Calculations with LDA in CP2K gave the interlayer binding energy, band gap and mean nearest-neighbour distance of 6 sheets that contain sulfur, which are collected in this table.

```json
[
  {"crystal": "Ga2SeS", "form": "parallel, Se over Ga", "binding energy of the two layers (J/m²)": 0.154, "band gap (eV)": 1.7, "mean nearest-neighbour distance (Å)": 2.377},
  {"crystal": "MoS2", "form": "parallel, S over S", "binding energy of the two layers (J/m²)": 0.177, "band gap (eV)": 1.5, "mean nearest-neighbour distance (Å)": 2.386},
  {"crystal": "ScGaS3", "form": "parallel, S over a deeper S", "binding energy of the two layers (J/m²)": 0.212, "band gap (eV)": 0.0, "mean nearest-neighbour distance (Å)": 2.317},
  {"crystal": "GaSbSe2S", "form": "parallel, Se over Se", "binding energy of the two layers (J/m²)": 0.238, "band gap (eV)": 0.4, "mean nearest-neighbour distance (Å)": 2.607},
  {"crystal": "GeSb2S4", "form": "turned 180°, S over Sb", "binding energy of the two layers (J/m²)": 0.290, "band gap (eV)": 0.0, "mean nearest-neighbour distance (Å)": 2.626},
  {"crystal": "ZrS2", "form": "parallel, S over a deeper S", "binding energy of the two layers (J/m²)": 0.296, "band gap (eV)": 0.8, "mean nearest-neighbour distance (Å)": 2.528}
]
```

Crystals with a larger mean nearest-neighbour distance mostly had a higher interlayer binding energy as well. One counterexample was Ga2SeS, whose mean nearest-neighbour distance of 2.377 Å was larger than that of ScGaS3, at 2.317 Å. Its interlayer binding energy, 0.154 J/m², was nevertheless lower than the 0.212 J/m² found for ScGaS3.